Calculations with AM05 in SIESTA gave the band gap and volume per atom shown here. The set covers 7 crystals that contain barium.

| crystal | structure | band gap (eV) | volume per atom (Å³) |
|---|---|---|---|
| Ba3N | P6_3/mcm | 0.000 | 40.259 |
| Ba3C | P6_3/mcm | 0.000 | 41.770 |
| BaSi | Cmcm | 0.000 | 30.442 |
| BaPb3 | Cu3Au type | 0.000 | 32.741 |
| BaMg2Sb2 | P-3m1 | 1.132 | 31.993 |
| BaTi2PbO6 | P4/mmm | 1.837 | 12.407 |
| BaTi2PbO6 | Amm2 | 2.237 | 12.629 |

A larger volume per atom usually goes with a smaller band gap in this table. Compare BaMg2Sb2 and BaSi. BaMg2Sb2 has the larger volume per atom, 31.993 Å³ against 30.442 Å³. Its band gap, 1.132 eV, is still larger than the 0.000 eV of BaSi.